So what's in the table: 8 sheets that contain antimony, with band gap and ionisation energy for each, worked out using PBE+D3(BJ) in SIESTA.

```
crystal               form  band gap (eV)  ionisation energy (eV)
BiSb3Te6          2 layers          0.482                   4.710
Sb4Te4SeS     single layer          0.765                   4.896
Bi2Sb4Te7Se2  single layer          0.682                   4.977
Bi4Sb2Te9     single layer          0.915                   5.125
Bi3SbTe6      single layer          1.009                   5.174
BiSbSe2I2         2 layers          1.406                   5.702
BiSbI6            3 layers          2.177                   5.947
BiSbS3        single layer          0.828                   6.070
```

There's a general trend here: the larger the band gap, the higher the ionisation energy, more or less. One exception is Bi3SbTe6 against BiSbS3: Bi3SbTe6 has the larger band gap (1.009 eV versus 0.828 eV), but its ionisation energy is lower, 5.174 eV versus 6.070 eV. If you split off the 5 crystals that contain tellurium, their average ionisation energy is 4.976 eV, compared with 5.906 eV for the others. Of all the crystals listed, BiSbS3 comes out with the highest ionisation energy, 6.070 eV, while BiSb3Te6 has the lowest, 4.710 eV.